**Crystals of three elements: degree of spin polarisation near the Fermi level, net spin moment per atom and density of states near the Fermi level**

Recorded below are the degree of spin polarisation near the Fermi level, net spin moment per atom and density of states near the Fermi level of 10 crystals of three elements. Every value was calculated with PBE using FLEUR.

| crystal | structure | degree of spin polarisation (%) | net moment per atom (μB) | DOS within 0.2 eV of the Fermi level (states/eV per atom) |
|---|---|---|---|---|
| Sr2CrO4 | I4/mmm | 98.39 | 0.3 | 0.39 |
| Mn2Co3Ni3 | P-4m2 | 15.61 | 1.3 | 1.38 |
| MnAgP | P-62m | 28.87 | 1.4 | 0.82 |
| YFe2B2 | I4/mmm | 43.90 | 0.3 | 0.72 |
| MnFe3Co2 | P4/mmm | 15.05 | 2.0 | 0.84 |
| YFeO3 | cubic perovskite | 67.59 | 0.5 | 0.50 |
| MnNiAs2 | P-3m1 | 22.30 | 0.6 | 0.59 |
| NdFeO3 | cubic perovskite | 58.49 | 1.2 | 1.62 |
| VCo2Ge | Heusler | 71.20 | 0.7 | 0.87 |
| VOs2Si | Heusler | 79.73 | 0.2 | 0.54 |

The largest net spin moment per atom belongs to MnFe3Co2 (2.0 μB) and the smallest to VOs2Si (0.2 μB). Sorting the table by net spin moment per atom shows the degree of spin polarisation near the Fermi level decreasing for the most part. An exception is VCo2Ge: its net spin moment per atom is larger than that of YFe2B2 (0.7 μB against 0.3 μB), yet its degree of spin polarisation near the Fermi level is higher (71.20 % against 43.90 %). The same holds for NdFeO3 relative to MnNiAs2. Its net spin moment per atom is larger (1.2 μB against 0.6 μB), while its degree of spin polarisation near the Fermi level is higher (58.49 % against 22.30 %).